**Table of densities of states near the Fermi level for crystals that contain tungsten**

Here are densities of states near the Fermi level for 12 crystals that contain tungsten. The calculations used revTPSS and were carried out in VASP. Geometries were taken from a PBE relaxation done beforehand. The column of mean atomic mass comes from the chemical formula alone.

| crystal | DOS within 0.2 eV of the Fermi level (states/eV per atom) | mean atomic mass (u) |
|---|---|---|
| Nb2WCN2 (P3m1) | 0.2 | 68 |
| NbW2Si6 (C222) | 0.2 | 70 |
| VWO4 (Cmmm) | 0.3 | 50 |
| WMoN2 (P3m1) | 0.3 | 77 |
| WSiC2 (P3m1) | 0.3 | 59 |
| WSiC2 (R3m) | 0.4 | 59 |
| WSiC2 (P6_3mc) | 0.5 | 59 |
| WMo2 (Fmmm) | 0.5 | 125 |
| W3Mo4 (Fmmm) | 0.6 | 134 |
| NiPtW2 (Pmmm) | 0.7 | 155 |
| Ni2W3 (P4/mmm) | 0.8 | 134 |
| Ru3W2 (R-3m) | 1.2 | 134 |

Where the mean atomic mass is higher, the density of states near the Fermi level is usually higher too. WMoN2 and WSiC2 (P6_3mc) are one exception to this. The mean atomic mass of WMoN2 is higher (77 u against 59 u). Its density of states near the Fermi level is lower (0.3 states/eV per atom against 0.5 states/eV per atom).